**Band gap and ionisation energy of sheets that contain oxygen**

The table lists the band gap and ionisation energy of 10 sheets that contain oxygen, calculated with PBE+D3(BJ) in VASP.

| crystal | form | band gap (eV) | ionisation energy (eV) |
|---|---|---|---|
| AlOF | single layer | 5.725 | 8.0 |
| ZrHfO4 | 2 layers | 4.385 | 7.8 |
| CaH2O2 | single layer | 3.684 | 4.9 |
| MgH2O2 | 2 layers | 3.361 | 4.4 |
| CdMoTeO6 | 2 layers | 3.110 | 8.0 |
| CaCdH4O4 | 2 layers | 2.764 | 4.6 |
| Ge2CO2 | 2 layers | 1.579 | 7.5 |
| AgNO2 | single layer | 1.309 | 6.4 |
| NiO2 | single layer | 1.285 | 8.2 |
| In2Cd2O5 | 2 layers | 0.644 | 7.7 |

A clear trend of the band gap with the ionisation energy is not found for these crystals.